Each row holds one of 7 crystals that contain mercury, together with its bulk modulus and mean nearest-neighbour distance. The values come from PBEsol calculations run in VASP.

```
crystal,bulk modulus (GPa),mean nearest-neighbour distance (Å)
Mg2HgTe2Se (I-4m2),41.03,2.6973
ZnCdHgTe3 (P3m1),43.71,2.7241
Zn3HgTe4 (P3m1),47.47,2.6529
MgHg3Se4 (Pm),49.75,2.6199
Cd3Hg3Te2SeS3 (P31m),50.03,2.5916
Zn3HgSe4 (P-43m),61.52,2.4762
BaHgF4 (R-3m),76.83,2.4458
```

Across the table, a smaller mean nearest-neighbour distance is mostly found in crystals whose bulk modulus is higher. One exception is ZnCdHgTe3: its bulk modulus is higher than that of Mg2HgTe2Se (43.71 GPa against 41.03 GPa), yet its mean nearest-neighbour distance is larger, at 2.7241 Å against 2.6973 Å.